Poisson's ratio, bulk modulus, lattice parameter a and transverse speed of sound of crystals of space group Pm-3m that contain boron, calculated values

I calculated the Poisson's ratio, bulk modulus, lattice parameter a and transverse speed of sound of 8 crystals of space group Pm-3m that contain boron with MACE-MPA-0 in MACE. The results are in the table.

```json
[
  {"crystal": "LaB6", "Poisson's ratio": 0.280, "bulk modulus (GPa)": 202, "a (Å)": 4.1758, "transverse speed of sound (km/s)": 4.7},
  {"crystal": "YB6", "Poisson's ratio": 0.364, "bulk modulus (GPa)": 168, "a (Å)": 4.1142, "transverse speed of sound (km/s)": 3.7},
  {"crystal": "BaB6", "Poisson's ratio": 0.206, "bulk modulus (GPa)": 167, "a (Å)": 4.2507, "transverse speed of sound (km/s)": 5.3},
  {"crystal": "SrB6", "Poisson's ratio": 0.261, "bulk modulus (GPa)": 160, "a (Å)": 4.1794, "transverse speed of sound (km/s)": 5.1},
  {"crystal": "CaB6", "Poisson's ratio": 0.331, "bulk modulus (GPa)": 149, "a (Å)": 4.1293, "transverse speed of sound (km/s)": 4.8},
  {"crystal": "Sc3InB", "Poisson's ratio": 0.203, "bulk modulus (GPa)": 69, "a (Å)": 4.6512, "transverse speed of sound (km/s)": 3.4},
  {"crystal": "Sc3PbB", "Poisson's ratio": 0.160, "bulk modulus (GPa)": 64, "a (Å)": 4.6868, "transverse speed of sound (km/s)": 3.2},
  {"crystal": "Sc3TlB", "Poisson's ratio": 0.218, "bulk modulus (GPa)": 61, "a (Å)": 4.6667, "transverse speed of sound (km/s)": 2.7}
]
```

As a tendency, a higher bulk modulus goes with a smaller lattice parameter a. An exception is BaB6: its bulk modulus is higher than that of CaB6 (167 GPa against 149 GPa), yet its lattice parameter a is larger (4.2507 Å against 4.1293 Å).